The following table gives calculated Debye temperature and elastic constant C12 for 9 crystals of space group Fd-3m. The calculations used SevenNet-l3i5 and were carried out in SevenNet 0.13.0. The mean atomic mass is listed for reference only. It is taken from the formula and was not calculated.

```
crystal	mean atomic mass (u)	elastic Debye temperature (K)	C12 (GPa)
SnTe2	124.6	103.9	14.45
SnS2	60.9	251.8	27.51
Lu2Mn2O7	52.0	526.8	120.99
Sc2Hf2O7	50.8	498.2	87.37
SnO2	50.2	393.8	60.94
Cd2Ru2O7	49.0	450.3	136.70
La2Mn2O7	45.4	494.2	127.51
Sc2Zr2O7	34.9	559.0	83.49
Sc2Ti2O7	27.1	694.6	111.53
```

Sorting by Debye temperature and by mean atomic mass gives broadly opposite orders, since crystals with a higher Debye temperature tend to have a lower mean atomic mass. Lu2Mn2O7 and Cd2Ru2O7 go against this tendency. The Debye temperature of Lu2Mn2O7 (526.8 K) is higher than that of Cd2Ru2O7 (450.3 K), yet its mean atomic mass (52.0 u) is higher than the mean atomic mass of Cd2Ru2O7 (49.0 u). Averaged over the 3 crystals that contain tin, the Debye temperature is 249.8 K, compared with 537.2 K for the remaining crystals.